Calculated ionisation energy and minimum direct gap for 10 films that contain oxygen follow. Method: optB86b-vdW, program: VASP 6.6.1. All structures were relaxed with PBE before these calculations.

| crystal | crystal structure | film | ionisation energy (eV) | minimum direct gap (eV) |
|---|---|---|---|---|
| SnO2(001) | rutile | 9.7 Å | 6.7 | 0.45 |
| SrCuO2(001) | Cmcm | 8.0 Å | 4.2 | 0.56 |
| HfGeO4(100) | Cmmm | 9.8 Å | 7.9 | 0.58 |
| In2Ge2O7(110) | C2/m | 5.3 Å | 7.6 | 1.64 |
| Ta2O5(010) | Pmmn | 19.7 Å | 5.8 | 1.92 |
| TiO2(100) | rutile | 11.6 Å | 7.8 | 2.03 |
| La2SO2(11-20) | P-3m1 | 6.1 Å | 4.2 | 2.12 |
| Y2O3(0001) | R-3c | 5.1 Å | 3.5 | 2.12 |
| ZnBeO2(11-20) | P3m1 | 4.5 Å | 6.4 | 2.63 |
| TiSiO4(010) | Pmn2_1 | 9.0 Å | 7.8 | 3.07 |

Sorting by ionisation energy gives no recognisable pattern in minimum direct gap. With ionisation energy of 7.9 eV and 7.8 eV, HfGeO4(100) and TiO2(100) are near twins in that respect. In minimum direct gap they differ: 0.58 eV and 2.03 eV. Minimum direct gap is largest for TiSiO4(010), at 3.07 eV, and smallest for SnO2(001), at 0.45 eV.